**Crystals of space group R-3m: calculated mean nearest-neighbour distance and maximum atomic spin moment**

For 8 crystals of space group R-3m, we calculated the mean nearest-neighbour distance and maximum atomic spin moment with PBEsol, using VASP. The results are collected in the table below. The mean atomic mass needs no calculation, since it follows from the chemical formula alone.

```
crystal   mean atomic mass (u)  mean nearest-neighbour distance (Å)  max. spin moment of an atom (μB)
Ce2BiSb                 152.75                                 3.15                             0.729
CoNi2Ru                  69.35                                 2.48                             1.681
Co3Cu                    60.09                                 2.43                             1.594
Fe2Ni3                   57.55                                 2.46                             2.433
ZnNi3O4                  38.18                                 2.08                             1.277
TiCr4C5                  31.59                                 2.03                             1.362
CaNi4O8                  30.99                                 1.92                             1.157
Ca3Mn2O8                 27.55                                 1.82                             1.577
```

The data give no clear sign that the maximum atomic spin moment depends on the mean nearest-neighbour distance.